Table of maximum atomic spin moment, density of states near the Fermi level and degree of spin polarisation near the Fermi level for crystals that contain oxygen

This page collects the maximum atomic spin moment, density of states near the Fermi level and degree of spin polarisation near the Fermi level of 9 crystals that contain oxygen, as calculated with TPSS in VASP. The geometries used here come from an earlier relaxation with r2SCAN. Unlike the other columns, the mean atomic mass comes straight from the formula rather than from the calculations.

```json
[
  {"crystal": "TiVO4", "structure": "I-4m2", "max. spin moment of an atom (μB)": 0.983, "DOS within 0.2 eV of the Fermi level (states/eV per atom)": 0.52, "mean atomic mass (u)": 27, "degree of spin polarisation (%)": 97},
  {"crystal": "TiNbO4", "structure": "I-4m2", "max. spin moment of an atom (μB)": 0.472, "DOS within 0.2 eV of the Fermi level (states/eV per atom)": 0.52, "mean atomic mass (u)": 34, "degree of spin polarisation (%)": 74},
  {"crystal": "SrCaZrVO6", "structure": "F-43m", "max. spin moment of an atom (μB)": 0.904, "DOS within 0.2 eV of the Fermi level (states/eV per atom)": 0.31, "mean atomic mass (u)": 37, "degree of spin polarisation (%)": 99},
  {"crystal": "Sr2CrO4", "structure": "I4/mmm", "max. spin moment of an atom (μB)": 1.850, "DOS within 0.2 eV of the Fermi level (states/eV per atom)": 0.40, "mean atomic mass (u)": 42, "degree of spin polarisation (%)": 100},
  {"crystal": "BaSrZrVO6", "structure": "F-43m", "max. spin moment of an atom (μB)": 0.908, "DOS within 0.2 eV of the Fermi level (states/eV per atom)": 0.32, "mean atomic mass (u)": 46, "degree of spin polarisation (%)": 100},
  {"crystal": "TiTaO4", "structure": "I-4m2", "max. spin moment of an atom (μB)": 0.658, "DOS within 0.2 eV of the Fermi level (states/eV per atom)": 0.64, "mean atomic mass (u)": 49, "degree of spin polarisation (%)": 88},
  {"crystal": "HfVO4", "structure": "R-3m", "max. spin moment of an atom (μB)": 1.072, "DOS within 0.2 eV of the Fermi level (states/eV per atom)": 0.49, "mean atomic mass (u)": 49, "degree of spin polarisation (%)": 100},
  {"crystal": "BaSrHfVO6", "structure": "F-43m", "max. spin moment of an atom (μB)": 0.928, "DOS within 0.2 eV of the Fermi level (states/eV per atom)": 0.34, "mean atomic mass (u)": 55, "degree of spin polarisation (%)": 100},
  {"crystal": "Ni2PbO3", "structure": "Cmmm", "max. spin moment of an atom (μB)": 0.507, "DOS within 0.2 eV of the Fermi level (states/eV per atom)": 0.48, "mean atomic mass (u)": 62, "degree of spin polarisation (%)": 42}
]
```

Replacing one element by the one below it in its group gives the series TiVO4 97 %, TiNbO4 74 %, TiTaO4 88 %, and the degree of spin polarisation near the Fermi level follows no consistent direction. The maximum atomic spin moment and the degree of spin polarisation near the Fermi level go roughly together in this table, in that a larger maximum atomic spin moment usually comes with a higher degree of spin polarisation near the Fermi level. One exception is TiVO4 against BaSrZrVO6: TiVO4 has the larger maximum atomic spin moment (0.983 μB against 0.908 μB), yet its degree of spin polarisation near the Fermi level is lower, at 97 % compared with 100 %. The mean degree of spin polarisation near the Fermi level is 99 % for the 5 crystals that contain vanadium and 76 % for all the others.